Calculated values for films that contain cobalt, work function, net spin moment per atom and surface energy

The following table gives calculated work function, net spin moment per atom and surface energy for 17 films that contain cobalt. The calculations used PBE and were carried out in GPAW.

| crystal | crystal structure | film | work function (eV) | net moment per atom (μB) | surface energy (J/m²) |
|---|---|---|---|---|---|
| HfCoSi(110) | half-Heusler | 4.1 Å | 3.47 | 0.000 | 1.788 |
| FeCoB(010) | Pbcm | 7.5 Å | 3.85 | 1.064 | 3.145 |
| Fe4CoNi2(0001) | R-3m | 11.5 Å | 3.94 | 2.059 | 2.086 |
| HfCo(110) | CsCl type | 6.7 Å | 4.01 | 0.046 | 1.761 |
| AlCoCu(110) | half-Heusler | 7.8 Å | 4.09 | 0.186 | 0.949 |
| AlCo(11-20) | R-3m | 6.8 Å | 4.13 | 0.415 | 1.857 |
| Fe2Co(110) | Cmme | 5.8 Å | 4.28 | 2.431 | 2.537 |
| FeCoPd(100) | I4mm | 4.3 Å | 4.28 | 1.764 | 1.837 |
| CoCu(11-20) | WC type | 5.0 Å | 4.42 | 0.885 | 1.914 |
| MnCo2Au(110) | Pmm2 | 4.3 Å | 4.45 | 1.933 | 1.875 |
| ZnCo(10-10) | P6/mmm | 11.3 Å | 4.53 | 0.668 | 1.305 |
| CoAg(10-10) | R-3m | 3.9 Å | 4.54 | 0.962 | 1.198 |
| CoRu2Sn(110) | Heusler | 4.4 Å | 4.54 | 0.741 | 1.451 |
| Co3Ge2(11-20) | P-6m2 | 3.9 Å | 4.72 | 0.680 | 1.301 |
| Fe2CoNi(110) | Pmmm | 4.1 Å | 4.79 | 2.050 | 2.044 |
| Co3Cu(111) | Cu3Au type | 8.2 Å | 4.95 | 1.316 | 1.826 |
| CoPt(10-10) | R-3m | 6.2 Å | 5.27 | 1.160 | 1.879 |

In most rows, a higher surface energy is paired with a larger net spin moment per atom. Treat this as a tendency, not a rule. When HfCoSi(110) and CoAg(10-10) are compared, the tendency is reversed: HfCoSi(110) has the higher surface energy, 1.788 J/m² against 1.198 J/m², yet its net spin moment per atom is smaller, 0.000 μB against 0.962 μB.

FeCoB(010) and MnCo2Au(110) form a further exception. FeCoB(010) has 3.145 J/m² for its surface energy and MnCo2Au(110) has 1.875 J/m², so the surface energy of FeCoB(010) is higher. Even so, FeCoB(010) has a net spin moment per atom of 1.064 μB, which is smaller than the 1.933 μB of MnCo2Au(110). With almost equal surface energy, 1.857 J/m² for AlCo(11-20) and 1.837 J/m² for FeCoPd(100), the two crystals still differ clearly in net spin moment per atom, at 0.415 μB and 1.764 μB.